# Point defects in crystals that contain titanium: density of states near the Fermi level and distance to the site's neighbours

Calculated with HSE06 in the unnamed plane-wave code: density of states near the Fermi level and distance to the site's neighbours of 9 point defects in crystals that contain titanium.

| crystal | crystal structure | defect | DOS within 0.4 eV of the Fermi level (states/eV per atom) | mean distance to neighbours (Å) |
|---|---|---|---|---|
| TiN | rock salt | Ni-doped, cell of 32 atoms | 0.3 | 2.12 |
| TiPd3 | P6_3/mmc | 2.78% Au | 0.3 | 2.78 |
| HfTi4N4 | I4/m | Pb-doped, cell of 36 atoms | 0.3 | 2.39 |
| Ti2AlN | P6_3/mmc | Bi-doped, cell of 32 atoms | 0.3 | 2.69 |
| Ti2SbP | P6_3/mmc | 25% Cd | 0.4 | 3.02 |
| TiTaAl2 | P4/mmm | Zn-doped, cell of 32 atoms | 0.4 | 2.85 |
| Ti2Cu | I4/mmm | Ta-doped, cell of 27 atoms | 0.4 | 2.82 |
| Ti5Sn3 | P6_3/mcm | Zr-doped, cell of 32 atoms | 0.5 | 3.23 |
| TiAl | P4/mmm | Zr-doped, cell of 32 atoms | 0.6 | 2.89 |

Sorting by distance to the site's neighbours brings out a trend. A larger distance to the site's neighbours generally means a higher density of states near the Fermi level. Ti2SbP with 25% Cd and Zr-doped TiAl go against this. Ti2SbP with 25% Cd has the larger distance to the site's neighbours (3.02 Å against 2.89 Å), yet its density of states near the Fermi level is lower: 0.4 states/eV per atom against 0.6 states/eV per atom. Of the crystals listed, 3 contain nitrogen. For them the distance to the site's neighbours averages 2.40 Å. The remaining crystals average 2.93 Å. With distance to the site's neighbours values of 2.85 Å and 2.89 Å, Zn-doped TiTaAl2 and Zr-doped TiAl are almost alike. In density of states near the Fermi level they are not: 0.4 states/eV per atom against 0.6 states/eV per atom. 3.23 Å for Zr-doped Ti5Sn3 is the largest distance to the site's neighbours listed. The smallest is 2.12 Å, for Ni-doped TiN.